### Minimum optical phonon frequency, bulk modulus and Young's modulus of selected crystals that contain platinum

Below are 15 crystals that contain platinum with their minimum optical phonon frequency, bulk modulus and Young's modulus. The values come from MACE-MPA-0 calculations in MACE 0.3.16.

```
crystal         structure  min. optical phonon at Γ (cm⁻¹)  bulk modulus (GPa)  Young's modulus (GPa)
AlCuPt               Imma                           −93.14              169.95                  147.1
Al4Ni2PtIr           Pmm2                            59.31              193.82                  143.6
In4AuPt              R-3m                            45.10               65.32                   60.7
Nb3Pt4WSi4             Pm                            70.10              267.70                  225.2
Pt6PbSb            P4/mmm                            47.76              186.34                   70.9
ZnCoPt2O4            P2/m                            68.60              142.33                  151.4
Ta2Co3PtRu2          C2/m                            39.45              263.34                  313.6
In2Pt        antifluorite                           126.85               81.52                   74.1
AlPtMo6              Pm-3                            66.26              266.26                  244.5
FeCo2Ni2Pt3          P4mm                            55.90              212.92                  229.1
TiPt3Si3Ge             Pm                            63.89              142.89                  135.1
PdPtSiGe           P2_1/m                            59.22              141.00                  144.4
PtRu5               P-6m2                            68.74              322.77                  443.6
PdPtSi2            P2_1/m                            50.46              164.02                  173.9
CoPt3SiGe3             Pm                            53.98              159.73                  155.4
```

PtRu5 has the highest Young's modulus in the table (443.6 GPa) and In4AuPt the lowest (60.7 GPa). Where the bulk modulus is higher, the Young's modulus is mostly higher too. Compare Pt6PbSb with ZnCoPt2O4: the bulk modulus is 186.34 GPa and 142.33 GPa respectively, so Pt6PbSb has the higher bulk modulus, yet its Young's modulus is lower (70.9 GPa against 151.4 GPa). A negative frequency in the table stands for an imaginary phonon mode, so the structure is not stable in the form considered.